### Calculated distance to the site's neighbours and change in volume per atom of point defects in crystals that contain sodium

Below are 7 point defects in crystals that contain sodium. Their distance to the site's neighbours and change in volume per atom were calculated with PET-OMat-S. The program was UPET 0.3.1.

```json
[
  {"crystal": "Na2Cu4S3", "crystal structure": "C2/m", "defect": "8.33% As", "mean distance to neighbours (Å)": 2.3677, "change in volume (%)": 1.51},
  {"crystal": "NaCrSe2", "crystal structure": "R-3m", "defect": "Sb-doped, cell of 28 atoms", "mean distance to neighbours (Å)": 2.6815, "change in volume (%)": 1.63},
  {"crystal": "NaBeSb", "crystal structure": "P6_3/mmc", "defect": "B-doped, −1.6% biaxial strain in the (0001) plane, cell of 24 atoms", "mean distance to neighbours (Å)": 2.2776, "change in volume (%)": 0.90},
  {"crystal": "NaH", "crystal structure": "I4/mmm", "defect": "Cd-doped, +1% biaxial strain in the (001) plane, cell of 32 atoms", "mean distance to neighbours (Å)": 2.2565, "change in volume (%)": -0.23},
  {"crystal": "NaLiSc2Te4", "crystal structure": "P4/mmm", "defect": "12.5% Br", "mean distance to neighbours (Å)": 3.0302, "change in volume (%)": -0.76},
  {"crystal": "NaF", "crystal structure": "rock salt", "defect": "Hg-doped, cell of 32 atoms", "mean distance to neighbours (Å)": 2.5561, "change in volume (%)": 4.61},
  {"crystal": "Na2PdC2", "crystal structure": "P-3m1", "defect": "Ir-doped, cell of 30 atoms", "mean distance to neighbours (Å)": 1.9689, "change in volume (%)": 0.23}
]
```

Compare the change in volume per atom with the distance to the site's neighbours. No clear pattern appears. The change in volume per atom ranges from −0.76 % for NaLiSc2Te4 with 12.5% Br to 4.61 % for Hg-doped NaF.